Densities of states near the Fermi level of crystals that contain indium

This table holds the calculated densities of states near the Fermi level of 9 crystals that contain indium. The calculations were done in VASP at the r2SCAN level. Before these calculations, all structures were relaxed with PBEsol. The column with the mean atomic mass needs no calculation, since the formula alone determines it.

| crystal | structure | DOS within 0.2 eV of the Fermi level (states/eV per atom) | mean atomic mass (u) |
|---|---|---|---|
| ScTiInC | P-6m2 | 0.547 | 54.9 |
| GaIn2SbP2 | P3m1 | 0.070 | 80.5 |
| InHgO2 | P6_3/mmc | 0.351 | 86.9 |
| Al2In2BiAs3 | R3m | 0.087 | 89.7 |
| Ga2In2GeTe5 | R3m | 0.389 | 108.0 |
| InAg3 | Cmmm | 0.283 | 109.6 |
| In4AuPt | R-3m | 0.322 | 141.9 |
| In2Au3Bi | C2/m | 0.360 | 171.6 |
| InTl2Bi3 | P-3m1 | 0.501 | 191.8 |

The highest density of states near the Fermi level in the table belongs to ScTiInC, with 0.547 states/eV per atom, and the lowest to GaIn2SbP2, with 0.070 states/eV per atom. In this table, the mean atomic mass and the density of states near the Fermi level show no clear relation.